Calculated transverse speed of sound and maximum zone-centre phonon frequency without LO shift of crystals of space group R-3m

Here we summarize PET-MAD-S 1.6 calculations in UPET 0.3.1 of the transverse speed of sound and maximum zone-centre phonon frequency without LO shift for 7 crystals of space group R-3m.

```
crystal    transverse speed of sound (km/s)  max. phonon at Γ, no LO shift (cm⁻¹)
Tl2BrCl                                0.94                                   121
Zr4WSi5                                2.42                                   383
In2CS                                  2.92                                   413
NaTlF4                                 1.97                                   463
ZrHfTi2N4                              4.20                                   555
Al2In5N7                               3.82                                   642
ZrAlN2                                 4.97                                   734
```

The transverse speed of sound spans from 0.94 km/s for Tl2BrCl to 4.97 km/s for ZrAlN2. Crystals with a higher maximum zone-centre phonon frequency without LO shift mostly have a higher transverse speed of sound as well, though the trend is not strict. Compare NaTlF4 and Zr4WSi5. The maximum zone-centre phonon frequency without LO shift is higher for NaTlF4 (463 cm⁻¹ against 383 cm⁻¹), but the transverse speed of sound of NaTlF4 is lower (1.97 km/s against 2.42 km/s), contrary to the trend.